**Band gap on the k-point mesh and maximum atomic spin moment for a set of crystals of space group I422**

VASP 6.6.1 was used to compute the band gap on the k-point mesh and maximum atomic spin moment of 14 crystals of space group I422 with r2SCAN. The table collects the results. These calculations start from structures that were already relaxed with PBE+U. Gaps under 0.1 eV are given as zero. The mean atomic mass is simply worked out from the chemical formula, not from the calculations.

```
crystal    gap on the k-point mesh (eV)  max. spin moment of an atom (μB)  mean atomic mass (u)
LiLaMn2F8                           3.9                              4.64                 33.98
NaLaMn2F8                           3.6                              4.63                 35.31
BaMn2F8                             3.2                              3.75                 36.29
SrMn2F8                             3.2                              3.75                 31.77
CaMn2F8                             3.0                              3.75                 27.45
MgMn2F8                             2.7                              3.76                 26.02
LiYCo2F8                            2.5                              2.77                 30.47
NaLuCo2F8                           2.3                              2.77                 38.98
NaYNi2F8                            2.3                              1.77                 31.77
BaFe2F8                             1.7                              4.26                 36.45
NaLaCo2F8                           1.6                              2.75                 35.98
SrNi2F8                             1.6                              1.00                 32.45
MgNi2F8                             1.5                              0.99                 26.70
MgCo2F8                             1.1                              3.15                 26.74
```

LiLaMn2F8 has the largest maximum atomic spin moment in the table, at 4.64 μB. MgNi2F8 has the smallest, at 0.99 μB. Sort the crystals by maximum atomic spin moment, and the band gap on the k-point mesh mostly climbs along with it.

Not every crystal fits. MgCo2F8 has a larger maximum atomic spin moment than NaYNi2F8, 3.15 μB against 1.77 μB. Yet its band gap on the k-point mesh is smaller, 1.1 eV against 2.3 eV. Group the crystals by whether they contain nickel. The 3 that do have a mean maximum atomic spin moment of 1.25 μB. The others have 3.63 μB.